In this example, 8 crystals of space group C2/m that contain oxygen are compared. Their band gap and density were calculated with revPBE, using SIESTA. The mean atomic mass is not calculated in the same way as the other columns. It is obtained from the formula alone.

```
crystal  band gap (eV)  density (g/cm³)  mean atomic mass (u)
ZnCd5O6           0.00            7.487                 60.29
Nb2O5             2.19            4.322                 37.97
FeNiO2            0.00            6.171                 36.63
Mn4CdO8           0.00            4.613                 35.40
Mn4ZnO8           0.00            4.543                 31.78
NbAlO4            3.47            4.152                 30.65
Ti3NbO8           0.00            4.502                 30.37
TiO2              2.69            3.562                 26.62
```

The lowest density in this set, 3.562 g/cm³, belongs to TiO2, and the highest density, 7.487 g/cm³, belongs to ZnCd5O6. As a rule, crystals with a higher density are seen to have a smaller band gap, although there are exceptions. The trend does not hold everywhere. Compared with TiO2, NbAlO4 has a higher density (4.152 g/cm³ against 3.562 g/cm³), but its band gap is larger (3.47 eV against 2.69 eV).

A band gap from revPBE is usually smaller than the measured band gap of the same crystal.